Below are mean nearest-neighbour distance, band gap, electron affinity and ionisation energy of 9 films that contain selenium. All values were calculated with PBEsol using Quantum ESPRESSO.

\begin{tabular}{lrrrrrr}
\hline
crystal & crystal structure & film & mean nearest-neighbour distance (Å) & band gap (eV) & electron affinity (eV) & ionisation energy (eV) \\
\hline
HgSe(110) & zinc blende & 10.9 Å & 2.6111 & 0.26 & 4.950 & 5.21 \\
Hg5SeS4(100) & I-4m2 & 8.4 Å & 2.4924 & 0.61 & 4.827 & 5.44 \\
Cd5Se2S3(11-20) & R3m & 4.2 Å & 2.4753 & 1.99 & 3.864 & 5.85 \\
PbSe(001) & rock salt & 9.2 Å & 2.9574 & 0.68 & 3.774 & 4.46 \\
MgZn2Te2Se(010) & Imm2 & 6.4 Å & 2.5473 & 1.43 & 3.762 & 5.19 \\
Pb2SeS(11-20) & P3m1 & 8.4 Å & 2.7883 & 0.77 & 3.709 & 4.48 \\
Zn3SeS2(100) & Imm2 & 9.6 Å & 2.3010 & 2.17 & 3.708 & 5.88 \\
Pb5Se4S(110) & I4/mmm & 6.1 Å & 2.7874 & 1.17 & 3.231 & 4.40 \\
Pb4SeS3(11-20) & R-3m & 4.2 Å & 2.7086 & 1.69 & 3.147 & 4.83 \\
\hline
\end{tabular}

Zn3SeS2(100) has the highest ionisation energy in the table, 5.88 eV, and Pb5Se4S(110) the lowest, 4.40 eV. Crystals with a higher ionisation energy mostly have a smaller mean nearest-neighbour distance. The trend breaks for HgSe(110) and MgZn2Te2Se(010). Although the ionisation energy of HgSe(110) is higher, at 5.21 eV against 5.19 eV, its mean nearest-neighbour distance of 2.6111 Å is larger than the 2.5473 Å of MgZn2Te2Se(010). 4 entries contain lead. Their ionisation energy averages 4.54 eV, compared with 5.51 eV for the others.